The lattice parameter a and formation energy of crystals with the half-Heusler structure that contain silicon from calculation

Each of the 13 crystals with the half-Heusler structure that contain silicon in the table has been treated with PBE in VASP, and the lattice parameter a and formation energy given there are the results of these calculations.

| crystal | a (Å) | formation energy (eV/atom) |
|---|---|---|
| NiSiGe | 5.6090 | -0.217 |
| GaAgSi | 6.1139 | 0.169 |
| ZrPtSi | 6.1305 | -1.033 |
| GaCuSi | 5.8106 | 0.106 |
| NiIrSi | 5.5503 | 0.008 |
| VNiSi | 5.4814 | -0.325 |
| TiPtSi | 5.8971 | -0.949 |
| MnAgSi | 6.0080 | 0.372 |
| RuMoSi | 5.8055 | -0.236 |
| IrMoSi | 5.8555 | -0.284 |
| VRuSi | 5.7151 | -0.250 |
| HfNiSi | 5.7831 | -0.798 |
| CoNiSi | 5.3615 | -0.047 |

Across these crystals, formation energy and lattice parameter a appear to vary independently of one another.